**Elastic constant C12, longitudinal speed of sound and Young's modulus of crystals of space group R-3m**

Below, 17 crystals of space group R-3m with their elastic constant C12, longitudinal speed of sound and Young's modulus, each value calculated at the PET-OMat-S level in UPET.

| crystal | C12 (GPa) | longitudinal speed of sound (km/s) | Young's modulus (GPa) |
|---|---|---|---|
| Tl4C3 | 56 | 3.1 | 73.4 |
| SrHfSb2 | 28 | 3.5 | 68.1 |
| Ge5Te3Se2 | 22 | 3.8 | 74.1 |
| TiSn3S8 | 21 | 4.3 | 62.2 |
| LaCu2Si | 63 | 4.5 | 96.5 |
| In2SN | 63 | 4.7 | 109.3 |
| Li3PdRu3O8 | 115 | 4.7 | 66.3 |
| Zr2FeCu3 | 113 | 4.7 | 115.5 |
| Al2Co5Pt | 149 | 5.1 | 111.8 |
| Ti3Co4Pt | 156 | 5.3 | 152.0 |
| Co2NiIr | 131 | 5.3 | 291.3 |
| Al7Ag | 57 | 5.5 | 72.5 |
| Al4CuRu | 82 | 5.7 | 84.5 |
| TiAl2Co | 74 | 6.0 | 108.0 |
| Zr5Al2C3 | 76 | 6.8 | 224.4 |
| HfVO4 | 157 | 7.0 | 290.4 |
| Ti2CrWC4 | 148 | 7.6 | 393.3 |

Sorting by elastic constant C12 roughly sorts by Young's modulus as well, with a higher elastic constant C12 usually meaning a higher Young's modulus. Li3PdRu3O8 and LaCu2Si do not fit the tendency. The elastic constant C12 of Li3PdRu3O8 is higher (115 GPa against 63 GPa), while its Young's modulus is lower (66.3 GPa against 96.5 GPa).

Another case of this kind concerns Al2Co5Pt and Zr5Al2C3. Of the two, Al2Co5Pt has the higher elastic constant C12, 149 GPa as opposed to 76 GPa, whereas its Young's modulus is lower: 111.8 GPa against 224.4 GPa for Zr5Al2C3. Of all entries, HfVO4 has the highest elastic constant C12, at 157 GPa. TiSn3S8 has the lowest, at 21 GPa.